## Density of states near the Fermi level and change in volume per atom of point defects in crystals that contain aluminium

This table covers 9 point defects in crystals that contain aluminium. For each one it gives the density of states near the Fermi level and change in volume per atom. We calculated these with LAK, using VASP 6.6.1.

| crystal | crystal structure | defect | DOS within 0.4 eV of the Fermi level (states/eV per atom) | change in volume (%) |
|---|---|---|---|---|
| Al6NiRu | P-6m2 | Mn-doped, cell of 32 atoms | 0.3 | −0.869 |
| Ti3AlC2 | P6_3/mmc | 16.7% Nb | 0.3 | 1.083 |
| TaAl3 | I4/mmm | 6.67% Zn | 0.2 | 0.123 |
| ZnAl6 | R-3m | Ga-doped, cell of 28 atoms | 0.3 | 0.225 |
| Al2Pt | antifluorite | 25% Zn | 0.3 | 0.465 |
| NbAl3Pt2 | Pmc2_1 | 25% Pd | 0.4 | 0.733 |
| ScAl | CsCl type | Ta-doped, cell of 32 atoms | 0.5 | −0.888 |
| Ti6Al16Ir7 | Fm-3m | Zr-doped, cell of 29 atoms | 0.4 | 0.846 |
| Al2Cu | I4/mcm | 25% Ta | 0.4 | 8.147 |

Al2Cu with 25% Ta has the largest change in volume per atom in the table, at 8.147 %. Ta-doped ScAl has the smallest change in volume per atom, at −0.888 %. For these crystals, the change in volume per atom does not follow the density of states near the Fermi level in any clear way.